Elastic constant C44 and minimum optical phonon frequency of crystals of space group P4/mmm

I calculated the elastic constant C44 and minimum optical phonon frequency of 8 crystals of space group P4/mmm with LDA, using GPAW 26.7.0, and collected the results in the table below.

```
crystal  C44 (GPa)  min. optical phonon at Γ (cm⁻¹)
ZrHfGe2       25.1                            85.97
CoRuSi2       78.0                           132.37
Al2CuIr      121.5                           121.91
Al2CoCu      129.6                           159.66
ScInN2       134.6                           150.17
NbIr         155.1                           151.49
ZrTaCN       155.8                           181.62
TiTaCN       179.1                           220.83
```

Crystals with a higher elastic constant C44 mostly have a higher minimum optical phonon frequency as well. Against this tendency, the minimum optical phonon frequency of Al2CuIr (121.91 cm⁻¹) is lower than that of CoRuSi2 (132.37 cm⁻¹), although Al2CuIr has a higher elastic constant C44 (121.5 GPa against 78.0 GPa).